# Calculated Young's modulus, longitudinal speed of sound and transverse speed of sound of crystals of four elements

Listed below are 15 crystals of four elements together with their Young's modulus, longitudinal speed of sound and transverse speed of sound. These quantities were computed at the SevenNet-l3i5 level, and SevenNet was used for all calculations.

| crystal | Young's modulus (GPa) | longitudinal speed of sound (km/s) | transverse speed of sound (km/s) |
|---|---|---|---|
| Zr2Hf3C4N (R3m) | 366 | 6.48 | 3.80 |
| NaLiAl2O4 (C2/m) | 215 | 8.65 | 5.08 |
| BaHf2SnO6 (P4/mmm) | 202 | 5.72 | 3.11 |
| Ba2ZrRuO6 (Fm-3m) | 200 | 6.30 | 3.45 |
| Mg4Zn2CdO7 (C2/m) | 189 | 7.00 | 3.77 |
| TiAlBi2O6 (P4/mmm) | 166 | 5.60 | 2.70 |
| Ba2CeNbO6 (P4/mmm) | 152 | 5.72 | 3.09 |
| Mn9AgIr2N3 (P-3m1) | 151 | 5.65 | 2.40 |
| TaNb3Sb2As2 (Pmm2) | 131 | 4.94 | 2.32 |
| NaYPb2O6 (P4/mmm) | 115 | 4.99 | 2.51 |
| MgZn2CuO4 (P3m1) | 77 | 5.60 | 2.39 |
| Ni3Ag2AuSn2 (Pmm2) | 63 | 3.82 | 1.44 |
| Zn2SnTeSe2 (P-3m1) | 51 | 3.54 | 1.72 |
| NaSb3H2O9 (P-1) | 42 | 3.51 | 1.96 |
| Na2HIO (Pnma) | 12 | 2.63 | 1.36 |

A tendency for the Young's modulus to be higher in crystals whose transverse speed of sound is higher can be seen in the table. This tendency does not hold for Mg4Zn2CdO7 and BaHf2SnO6. Although Mg4Zn2CdO7 has the higher transverse speed of sound of the two (3.77 km/s against 3.11 km/s), its Young's modulus, 189 GPa, is lower than that of BaHf2SnO6, 202 GPa. A further exception is found for NaSb3H2O9 and Ni3Ag2AuSn2. Although the transverse speed of sound of NaSb3H2O9 is higher (1.96 km/s against 1.44 km/s), its Young's modulus is lower (42 GPa against 63 GPa). A similar transverse speed of sound does not imply a similar Young's modulus, as shown by Zr2Hf3C4N (3.80 km/s, 366 GPa) and Mg4Zn2CdO7 (3.77 km/s, 189 GPa). Of all entries, Zr2Hf3C4N shows the highest Young's modulus (366 GPa) and Na2HIO the lowest (12 GPa).